Here we consider 17 crystals of space group P2_1/c and report their Poisson's ratio and band gap, which were calculated at the PBEsol level with the unnamed plane-wave code.

| crystal | Poisson's ratio | band gap (eV) |
|---|---|---|
| AgSb2 | 0.3439 | 0.3 |
| CaMgO4 | 0.3334 | 3.5 |
| ScTaPb2O6 | 0.3226 | 2.5 |
| PdIrGe2 | 0.3211 | 0.0 |
| CaBeO4 | 0.3125 | 2.3 |
| BaCaO4 | 0.3093 | 2.8 |
| CdP4 | 0.3014 | 0.2 |
| Ca2SiO4 | 0.3001 | 4.8 |
| SrMgO4 | 0.2989 | 2.7 |
| ZrO2 | 0.2858 | 3.6 |
| GeSnO4 | 0.2816 | 1.0 |
| MgSc2GeO6 | 0.2773 | 4.4 |
| SrSnS2 | 0.2752 | 1.1 |
| NiPtAs4 | 0.2670 | 0.0 |
| Ca2SnO4 | 0.2665 | 2.5 |
| ZrSe2 | 0.2614 | 0.2 |
| BeInN | 0.2403 | 0.0 |

Knowing the band gap of a crystal in this set says little about its Poisson's ratio. The highest Poisson's ratio in the table belongs to AgSb2 (0.3439), and the lowest to BeInN (0.2403).